A comparison of volume per atom and minimum optical phonon frequency across crystals of space group R3m

For 6 crystals of space group R3m, we collect here the volume per atom and minimum optical phonon frequency as obtained from PBEsol calculations carried out in VASP 6.6.1.

```
crystal	volume per atom (Å³)	min. optical phonon at Γ (cm⁻¹)
MoSiC2	11.485	135.15
GaSiP	20.052	70.34
CuSiSbS	21.373	56.19
Li4CuAuSb2	16.246	41.35
ZnCdAsI	30.280	36.52
MgCd3Se3S	26.822	28.56
```

A larger volume per atom generally goes along with a lower minimum optical phonon frequency in this set. Not every pair follows this pattern. Although GaSiP has a larger volume per atom than Li4CuAuSb2, 20.052 Å³ versus 16.246 Å³, its minimum optical phonon frequency of 70.34 cm⁻¹ is higher than that of Li4CuAuSb2, which is 41.35 cm⁻¹. The mean minimum optical phonon frequency is 87.23 cm⁻¹ among the 3 crystals that contain silicon and 35.48 cm⁻¹ among the remaining ones.